**Listing of density of states near the Fermi level and mean nearest-neighbour distance for films that contain palladium**

The density of states near the Fermi level and mean nearest-neighbour distance of 16 films that contain palladium follow, all computed in the unnamed code with PBEsol.

| crystal | crystal structure | film | DOS within 0.2 eV of the Fermi level (states/eV per atom) | mean nearest-neighbour distance (Å) |
|---|---|---|---|---|
| Ni3Pd2PtSi3(010) | Amm2 | 15.7 Å | 0.297 | 2.3319 |
| Hf2Pd(100) | I4/mmm | 4.9 Å | 1.000 | 2.7940 |
| AlPd8(001) | I4/mmm | 7.7 Å | 1.183 | 2.6333 |
| AgAu2Pd2(0001) | – | 12 Å, Pd at the surface | 0.568 | 2.7983 |
| GaNiPdAs(100) | Pmn2_1 | 7.0 Å | 0.504 | 2.3609 |
| MnCrNiPd(110) | – | 8 Å, Cr at the surface | 1.234 | 2.4759 |
| Co3Pd2PtO6(100) | C2/m | 9.8 Å | 0.560 | 1.8966 |
| NiPdGe2(010) | Pmc2_1 | 6.0 Å | 0.515 | 2.4098 |
| Ni5Pd3Ru2(110) | – | 9 Å, Ru at the surface | 1.410 | 2.5286 |
| Ni3PdSi4(001) | – | 11 Å, Pd at the surface | 0.319 | 2.2754 |
| ZnPdRuPb(110) | P4mm | 6.8 Å | 0.748 | 2.6178 |
| PdAsSe(110) | P2_13 | 8.6 Å | 0.437 | 2.4217 |
| CuPd(10-10) | – | 9 Å, Cu at the surface | 0.787 | 2.5206 |
| PdPtSi2(010) | Pmc2_1 | 6.0 Å | 0.519 | 2.3719 |
| GaPd2Sb(100) | Pmn2_1 | 5.6 Å | 0.558 | 2.5251 |
| Cd2Ag4Pd21(10-11) | – | 11 Å, Cd at the surface | 1.355 | 2.6970 |

The mean nearest-neighbour distance ranges from 1.8966 Å for Co3Pd2PtO6(100) to 2.7983 Å for AgAu2Pd2(0001). As a rule, where the mean nearest-neighbour distance is larger, the density of states near the Fermi level is higher too. Compare AgAu2Pd2(0001) with MnCrNiPd(110): the mean nearest-neighbour distance of AgAu2Pd2(0001) is larger at 2.7983 Å (against 2.4759 Å), but its density of states near the Fermi level of 0.568 states/eV per atom is lower than the 1.234 states/eV per atom of MnCrNiPd(110).